# Crystals of space group R3m: effective hole mass and mean nearest-neighbour distance

Below are effective hole mass and mean nearest-neighbour distance for 7 crystals of space group R3m. All values come from PBEsol+D3(BJ) calculations run in SIESTA.

```
crystal,hole mass (mₑ),mean nearest-neighbour distance (Å)
Zn5Se2S3,0.4,2.32
InBSbP,0.2,2.19
Al2SbAs,0.2,2.51
Mg3BeHg3Te7,0.2,2.71
GaIn3P4,0.2,2.46
Al5SbAs4,0.3,2.47
Ga5As2P3,0.2,2.37
```

No crystal in the table exceeds the mean nearest-neighbour distance of Mg3BeHg3Te7, 2.71 Å, and none falls below that of InBSbP, 2.19 Å. Knowing the effective hole mass of a crystal in this table says little about its mean nearest-neighbour distance.